The volume per atom and formation energy of crystals of space group Cm

The table lists the volume per atom and formation energy of 7 crystals of space group Cm. All values were calculated with PBE in CP2K.

| crystal | volume per atom (Å³) | formation energy (eV/atom) |
|---|---|---|
| SiGe8Sn | 24.8 | 0.034 |
| SnPbTeSe | 31.8 | −0.422 |
| TaBiSe4 | 29.0 | −0.423 |
| AlGa5PN5 | 13.0 | −0.489 |
| AlGa2N3 | 11.5 | −0.808 |
| CaZn3O4 | 13.7 | −1.728 |
| HfSi2Ge4SnO16 | 10.1 | −1.931 |

- Crystals with a larger volume per atom mostly have a higher formation energy as well. There are exceptions.
- Compare SnPbTeSe with SiGe8Sn. The volume per atom is larger for SnPbTeSe (31.8 Å³) than for SiGe8Sn (24.8 Å³). Still, the formation energy of SnPbTeSe is lower, at −0.422 eV/atom against 0.034 eV/atom.
- At the top of the range in volume per atom stands SnPbTeSe, with 31.8 Å³. At the bottom stands HfSi2Ge4SnO16, with 10.1 Å³.

These calculations do not show whether all of these crystals can be made. Some exist only on paper.